This memo reports volume per atom and density for 16 elemental crystals. All values come from PBEsol+D3(BJ) calculations in VASP 6.6.1.

| crystal | structure | volume per atom (Å³) | density (g/cm³) |
|---|---|---|---|
| Ir | hcp | 13.7 | 23.3 |
| I | I4/mmm | 33.9 | 6.2 |
| Be | bcc | 7.4 | 2.0 |
| Pb | bcc | 28.1 | 12.2 |
| Pd | bcc | 14.2 | 12.5 |
| Ga | I4/mmm | 16.8 | 6.9 |
| Ge | I4_1/amd | 17.7 | 6.8 |
| Te | C2/m | 29.7 | 7.1 |
| Fe | bcc | 10.5 | 8.8 |
| I | Cmce | 35.8 | 5.9 |
| Mg | hcp | 21.4 | 1.9 |
| As | Cmce | 20.1 | 6.2 |
| Zn | hcp | 13.4 | 8.1 |
| Re | P6_3/mmc | 14.3 | 21.7 |
| Cu | hcp | 10.9 | 9.7 |
| C | Cmme | 8.6 | 2.3 |

Across the table, the density and the volume per atom vary without a clear connection. The density follows from two numbers: the mean atomic mass and the volume per atom. Dividing the first, in u, by the second, in Å³, and multiplying by 1.6605 yields g/cm³. I (Cmce) tops the table in volume per atom with 35.8 Å³. Be sits at the bottom with 7.4 Å³.